# Crystals of three elements: calculated bulk modulus, band gap and elastic constant C11

Using PBEsol in Quantum ESPRESSO, we calculated the bulk modulus, band gap and elastic constant C11 of 12 crystals of three elements, which the table below summarizes.

```json
[
  {"crystal": "GeSnS4 (I-4)", "bulk modulus (GPa)": 16.8, "band gap (eV)": 1.98, "C11 (GPa)": 31},
  {"crystal": "KMgSb (P4/nmm)", "bulk modulus (GPa)": 25.3, "band gap (eV)": 1.31, "C11 (GPa)": 58},
  {"crystal": "LiSrH3 (cubic perovskite)", "bulk modulus (GPa)": 46.1, "band gap (eV)": 1.62, "C11 (GPa)": 117},
  {"crystal": "BaSrF4 (P4/mmm)", "bulk modulus (GPa)": 66.3, "band gap (eV)": 6.48, "C11 (GPa)": 103},
  {"crystal": "Be4SeS3 (P-43m)", "bulk modulus (GPa)": 92.3, "band gap (eV)": 2.43, "C11 (GPa)": 152},
  {"crystal": "InB3P4 (P-4m2)", "bulk modulus (GPa)": 130.2, "band gap (eV)": 0.00, "C11 (GPa)": 235},
  {"crystal": "ScAlAu2 (Heusler)", "bulk modulus (GPa)": 131.9, "band gap (eV)": 0.00, "C11 (GPa)": 152},
  {"crystal": "Ti3InN (Pm-3m)", "bulk modulus (GPa)": 167.9, "band gap (eV)": 0.00, "C11 (GPa)": 194},
  {"crystal": "Ga3AlN4 (P-43m)", "bulk modulus (GPa)": 191.3, "band gap (eV)": 2.29, "C11 (GPa)": 274},
  {"crystal": "LiNiO2 (P4/mmm)", "bulk modulus (GPa)": 191.7, "band gap (eV)": 0.00, "C11 (GPa)": 268},
  {"crystal": "NbRuAs (half-Heusler)", "bulk modulus (GPa)": 200.9, "band gap (eV)": 0.28, "C11 (GPa)": 278},
  {"crystal": "FeCo2Si (Heusler)", "bulk modulus (GPa)": 225.9, "band gap (eV)": 0.00, "C11 (GPa)": 283}
]
```

Crystals with a higher bulk modulus tend to have a higher elastic constant C11 as well. The trend does not hold for BaSrF4 and LiSrH3. Although the bulk modulus of BaSrF4 is higher (66.3 GPa compared with 46.1 GPa), its elastic constant C11 is lower, at 103 GPa against 117 GPa. The elastic constant C11 is highest for FeCo2Si (283 GPa) and lowest for GeSnS4 (31 GPa).